The table below lists the maximum shift of a host atom, defect formation energy and outward shift of the neighbours of 15 lithium vacancies, which we calculate with PBEsol in VASP 6.6.1.

```
crystal     crystal structure                                                                 defect  max. shift of a host atom (Å)  defect formation energy (eV)  mean outward shift of neighbours (Å)
Li3Sb              Cu3Au type                             Li vacancy (site 1 of 2), cell of 31 atoms                           0.11                           1.2                                -0.026
RbLiSe                 P4/nmm                                           Li vacancy, cell of 23 atoms                           0.18                           2.9                                 0.104
LiInO                  P4/mmm                                           Li vacancy, cell of 23 atoms                           0.15                           3.1                                 0.151
Li4ZnRh2Pb                R3m                             Li vacancy (site 4 of 4), cell of 31 atoms                           0.28                           1.3                                -0.063
LiCoAs                 P4/nmm                                           Li vacancy, cell of 23 atoms                           0.08                           1.3                                -0.003
CaLi2             cubic Laves                                           Li vacancy, cell of 23 atoms                           0.05                           0.7                                -0.044
LiNO3                    R-3c                                           Li vacancy, cell of 39 atoms                           0.12                           5.1                                 0.103
Li2CdSiO4                C2/m  Li vacancy, −2.4% biaxial strain in the (001) plane, cell of 23 atoms                           0.23                           4.0                                 0.042
LiHg2Bi               Heusler                                           Li vacancy, cell of 31 atoms                           0.03                           1.1                                -0.025
Li4Mg2SiSn               Cmm2                             Li vacancy (site 1 of 5), cell of 31 atoms                           0.84                           0.2                                -0.332
LiGa2Cd                  P2/m                             Li vacancy (site 2 of 2), cell of 23 atoms                           0.32                           0.8                                -0.064
Li2MgSi                 P-43m                             Li vacancy (site 2 of 3), cell of 31 atoms                           0.78                           0.8                                -0.385
LiHg                     R-3m                                           Li vacancy, cell of 31 atoms                           0.06                           0.9                                -0.039
LiYZrHf                  P3m1                                           Li vacancy, cell of 35 atoms                           0.16                           1.1                                -0.008
LiInAg2               Heusler                                           Li vacancy, cell of 31 atoms                           0.04                           1.6                                -0.041
```

On the whole, the defect formation energy rises with the outward shift of the neighbours, with some exceptions. The tendency does not hold for the Li vacancy in LiYZrHf and the Li vacancy in LiInAg2. With -0.008 Å against -0.041 Å, the Li vacancy in LiYZrHf has the larger outward shift of the neighbours, yet its defect formation energy is lower: 1.1 eV against 1.6 eV. Another exception appears with the Li vacancy in LiHg2Bi and the Li vacancy in Li4ZnRh2Pb. The outward shift of the neighbours of the Li vacancy in LiHg2Bi is larger, -0.025 Å compared with -0.063 Å for the Li vacancy in Li4ZnRh2Pb, but its defect formation energy (1.1 eV) is lower than that of the Li vacancy in Li4ZnRh2Pb (1.3 eV). With 0.104 Å and 0.103 Å, the outward shift of the neighbours of the Li vacancy in RbLiSe and the Li vacancy in LiNO3 is almost equal, while the defect formation energy is 2.9 eV for the Li vacancy in RbLiSe and 5.1 eV for the Li vacancy in LiNO3.

All defects here carry no charge. Their energies assume exchange of atoms with the pure elements.